Calculated Fermi velocity and Drude plasma energy for crystals of three elements

For 10 crystals of three elements, the table gives the Fermi velocity and Drude plasma energy as calculated with PBE in VASP.

| crystal | structure | mean Fermi velocity (×10⁵ m/s) | Drude plasma energy (eV) |
|---|---|---|---|
| InAg2Au | P3m1 | 11.063 | 6.908 |
| Al2CuPt | Cm | 7.744 | 5.933 |
| MnPtSn | half-Heusler | 5.168 | 5.560 |
| Al2NiCu | Cm | 8.147 | 6.056 |
| Ti2AlAg | P4/mmm | 2.696 | 4.134 |
| ZrTaC2 | R-3m | 7.187 | 6.027 |
| Li2AgSn | F-43m | 9.914 | 6.390 |
| VMoC | P3m1 | 4.540 | 5.000 |
| HfNbC2 | P4/mmm | 7.007 | 6.049 |
| TiMoC | R3m | 2.553 | 3.314 |

Crystals with a higher Fermi velocity mostly have a higher Drude plasma energy as well. Compare Al2CuPt and HfNbC2. The Fermi velocity of Al2CuPt is higher, 7.744 ×10⁵ m/s against 7.007 ×10⁵ m/s, but its Drude plasma energy is lower: 5.933 eV against 6.049 eV. We find the highest Drude plasma energy for InAg2Au, at 6.908 eV, and the lowest Drude plasma energy for TiMoC, at 3.314 eV.